# Crystals of space group P-6m2 compared by density of states near the Fermi level and Fermi velocity

These 10 crystals of space group P-6m2 are listed with their density of states near the Fermi level and Fermi velocity, which we calculated with PBEsol in FLEUR. The mean atomic mass is not a calculated result. It follows directly from the formula.

| crystal | DOS within 0.2 eV of the Fermi level (states/eV per atom) | mean Fermi velocity (×10⁵ m/s) | mean atomic mass (u) |
|---|---|---|---|
| PtRu3 | 0.831 | 5.005 | 124.57 |
| CoIrRu2 | 0.947 | 4.407 | 113.32 |
| Co2NiIr | 1.266 | 2.690 | 92.19 |
| TiTaC2 | 0.292 | 5.992 | 63.21 |
| Mo2PN | 0.630 | 4.032 | 59.22 |
| FeCo2Ni | 1.153 | 2.528 | 58.10 |
| SnPF | 0.321 | 7.864 | 56.23 |
| Fe2SeS | 0.993 | 2.563 | 55.68 |
| MnFe3 | 1.179 | 3.225 | 55.62 |
| TiAl2Ag | 0.480 | 3.780 | 52.43 |

Looking at density of states near the Fermi level, the range runs from 0.292 states/eV per atom for TiTaC2 up to 1.266 states/eV per atom for Co2NiIr. As the Fermi velocity goes up, the density of states near the Fermi level mostly goes down. Compare PtRu3 and TiAl2Ag. The Fermi velocity of PtRu3 is higher (5.005 ×10⁵ m/s against 3.780 ×10⁵ m/s), but its density of states near the Fermi level is higher (0.831 states/eV per atom against 0.480 states/eV per atom). Averaged over the 3 crystals that contain cobalt, the density of states near the Fermi level is 1.122 states/eV per atom, against 0.675 states/eV per atom for the rest.